The 9 crystals of four elements in the table below were treated with PBE+D3(BJ) in GPAW 26.7.0, and their calculated effective hole mass and volume per atom are listed.

```
crystal      structure  hole mass (mₑ)  volume per atom (Å³)
Ga5In3TeSe7         Cm            0.16                 26.99
Al4SbAsP2         Pmm2            0.37                 22.86
Al8Te2Se3S3       P3m1            0.31                 24.67
GeSn3Se4S4        P3m1            0.81                 23.13
W2Mo2Te5S3          Pm            2.25                 21.86
WMoSe3S             Cm            0.86                 19.10
In4TeSe2S           Cm            0.20                 29.74
WMoSeS3             Pm            0.74                 17.87
Li2Be2CS          P4mm            0.78                  9.86
```

Crystals with a larger volume per atom generally have a smaller effective hole mass. This tendency is not without exceptions. W2Mo2Te5S3 has a larger volume per atom than Li2Be2CS (21.86 Å³ against 9.86 Å³), yet its effective hole mass is larger (2.25 mₑ against 0.78 mₑ). W2Mo2Te5S3 shows the largest effective hole mass (2.25 mₑ) and Ga5In3TeSe7 the smallest (0.16 mₑ). Of the crystals in the table, 3 contain molybdenum. Their mean effective hole mass is 1.28 mₑ, whereas the remaining crystals average 0.44 mₑ.